Ran 8 point defects in crystals that contain antimony in VASP with PBE. The table lists the resulting outward shift of the neighbours, maximum gap near the Fermi level and maximum shift of a host atom.

```
crystal       crystal structure                                                                defect  mean outward shift of neighbours (Å)  max. gap near the Fermi level (eV)  max. shift of a host atom (Å)
Al4GaSb2As3                 R3m                     As-on-Al antisite (site 2 of 4), cell of 30 atoms                                  0.13                               0.609                           0.16
BiSb3Te4Se2                   –           Sb vacancy (next to 3 Se and 3 Te), sheet, cell of 19 atoms                                  0.10                               0.757                           0.30
BiSbTe2Se                     –                            Sb-on-Bi antisite, sheet, cell of 35 atoms                                 -0.05                               0.670                           0.10
LiSbTe2                    R-3m  Li vacancy, −1% biaxial strain in the (0001) plane, cell of 27 atoms                                  0.02                               0.808                           0.10
Sb4Te5Se                      –                     Te vacancy (site 2 of 3), sheet, cell of 19 atoms                                 -0.06                               0.309                           0.23
Li3SbTe4                  P-43m                                   Te-on-Sb antisite, cell of 32 atoms                                  0.07                               0.534                           0.07
Al2SbAs                      Cm                            As vacancy (site 1 of 2), cell of 31 atoms                                 -0.19                               0.292                           0.89
Al3Ga2Sb2As3                 Cm                    Al-on-Ga antisite (next to 4 As), cell of 30 atoms                                 -0.01                               0.395                           0.01
```

Outward shift of the neighbours shows no clear dependence on maximum shift of a host atom in these rows.